A table of crystals of space group Immm that contain nitrogen with their band gap, lattice parameter c, formation energy and lattice parameter b

The table below lists the band gap, lattice parameter c, formation energy and lattice parameter b of 8 crystals of space group Immm that contain nitrogen, all calculated with PBEsol in CP2K 2026.2.

\begin{tabular}{lrrrr}
\hline
crystal & band gap (eV) & c (Å) & formation energy (eV/atom) & b (Å) \\
\hline
TaAl2N3O & 0.000 & 10.691 & -0.672 & 4.1091 \\
HfTi2CN2 & 0.000 & 9.179 & -1.695 & 4.3950 \\
Sc2TaN3O & 0.000 & 11.478 & -1.717 & 3.9511 \\
Lu2TaN3O & 0.156 & 11.999 & -1.836 & 3.9425 \\
La2TaN3O & 0.260 & 12.831 & -1.946 & 4.0377 \\
Y2TaN3O & 0.184 & 12.218 & -1.947 & 3.9592 \\
Sc3S2N & 0.000 & 10.795 & -2.017 & 4.9650 \\
Sc3SN2 & 0.000 & 10.026 & -2.023 & 4.8187 \\
\hline
\end{tabular}

The lattice parameter c is largest for La2TaN3O, at 12.831 Å, and smallest for HfTi2CN2, at 9.179 Å. In most of the table, the lattice parameter c grows with the band gap, so that a larger band gap tends to come with a larger lattice parameter c. Averaged over the 5 crystals that contain oxygen, the lattice parameter c is 11.843 Å, compared with 10.000 Å for the remaining crystals.